### On the bulk modulus, shear modulus and mean nearest-neighbour distance of crystals of space group P-3m1

Calculations with PET-OMat-S+D3(BJ) in UPET yield the bulk modulus, shear modulus and mean nearest-neighbour distance of 16 crystals of space group P-3m1, which the table collects.

| crystal | bulk modulus (GPa) | shear modulus (GPa) | mean nearest-neighbour distance (Å) |
|---|---|---|---|
| Mg3Bi2 | 44.9 | 14.9 | 2.953 |
| Mg3Sb2 | 48.5 | 19.3 | 2.862 |
| BaPb2P2 | 38.0 | 9.6 | 2.861 |
| GeSn3Se6S2 | 28.6 | 14.2 | 2.661 |
| Mg3As2 | 59.1 | 27.8 | 2.649 |
| ZrSnSe2S2 | 36.7 | 24.1 | 2.636 |
| Mg3P2 | 68.1 | 33.5 | 2.560 |
| TiSn2S6 | 37.3 | 19.4 | 2.526 |
| Ga2TeSe | 28.0 | 17.1 | 2.516 |
| Sc2SeS2 | 32.7 | 8.8 | 2.453 |
| La2O3 | 117.7 | 40.7 | 2.429 |
| Si2SeS3 | 42.3 | 22.0 | 2.328 |
| Gd2O3 | 137.5 | 44.5 | 2.311 |
| Y2O3 | 145.8 | 47.4 | 2.267 |
| Lu2O3 | 164.0 | 53.5 | 2.203 |
| NiO2 | 72.4 | 53.6 | 1.868 |

No crystal here exceeds NiO2 in shear modulus, and none falls below Sc2SeS2. As a tendency, the bulk modulus is higher in those crystals whose shear modulus is higher. ZrSnSe2S2 and Mg3Bi2 depart from this pattern. The shear modulus is higher for ZrSnSe2S2 (24.1 GPa) than for Mg3Bi2 (14.9 GPa), yet the bulk modulus of ZrSnSe2S2, at 36.7 GPa, is lower than the 44.9 GPa found for Mg3Bi2. A mean shear modulus of 47.9 GPa is found for the 5 crystals that contain oxygen, compared with 19.2 GPa for the rest.